## Calculated lattice parameter a and elastic constant C44: crystals of space group Fm-3m that contain chlorine

Here we have 14 crystals of space group Fm-3m that contain chlorine, and for each one the table lists the lattice parameter a and elastic constant C44, all calculated with PET-MAD-S 1.6 in UPET.

```
crystal	a (Å)	C44 (GPa)
Cs2SnPbCl6	11.24	5
Cs2LaAgCl6	10.98	7
Cs2NaYCl6	10.74	10
Cs2LiLaCl6	10.71	12
Cs2NaScCl6	10.49	13
LuYCl6	10.45	8
Cs2AgAsCl6	10.44	13
Li6CdCl8	10.36	22
Cs2PtCl6	10.34	9
Cs2NaAlCl6	10.29	15
K2AuAsCl6	10.24	9
K2AgWCl6	10.20	6
Rb2PtCl6	10.00	10
Rb2WCl6	9.91	9
```

Here the lattice parameter a doesn't say much about the elastic constant C44, and the two don't line up in any clear way. Here's one grouping: 8 crystals that contain caesium, with a mean lattice parameter a of 10.65 Å, and the others, with a mean of 10.19 Å. If we look down the lattice parameter a column, Cs2SnPbCl6 has the largest lattice parameter a, 11.24 Å, while Rb2WCl6 has the smallest lattice parameter a, 9.91 Å.

Calculations like these do not tell us whether every one of these crystals can actually be made, and some exist only on paper.